Films with (11-20) faces: minimum direct gap and ionisation energy

This table holds minimum direct gap and ionisation energy for 9 films with (11-20) faces, each obtained from PBE calculations run in VASP.

```
crystal           crystal structure             film  minimum direct gap (eV)  ionisation energy (eV)
CaCuP(11-20)               P6_3/mmc            4.0 Å                    0.980                     3.8
TaGaC2(11-20)                   R3m            8.6 Å                    0.713                     4.3
LuYO3(11-20)                   P3m1            3.6 Å                    3.028                     4.7
ScCuS2(11-20)                  P3m1            5.6 Å                    1.102                     5.0
Al5SbAs3P(11-20)                R3m            8.2 Å                    1.220                     5.2
MgZn4Te5(11-20)                 R3m            6.6 Å                    1.866                     5.3
Si3Sn(11-20)                   P3m1  4.1 Å, H-capped                    2.965                     5.5
ZnCd2S3(11-20)                 P3m1            8.1 Å                    1.854                     6.0
LiCl(11-20)                wurtzite           13.7 Å                    5.872                     7.6
```

Of all entries, LiCl(11-20) reaches the largest minimum direct gap (5.872 eV), while TaGaC2(11-20) has the smallest (0.713 eV). Crystals with a larger minimum direct gap mostly have a higher ionisation energy as well. LuYO3(11-20) and ZnCd2S3(11-20) go against this: LuYO3(11-20) has the larger minimum direct gap (3.028 eV against 1.854 eV), yet its ionisation energy is lower, 4.7 eV against 6.0 eV.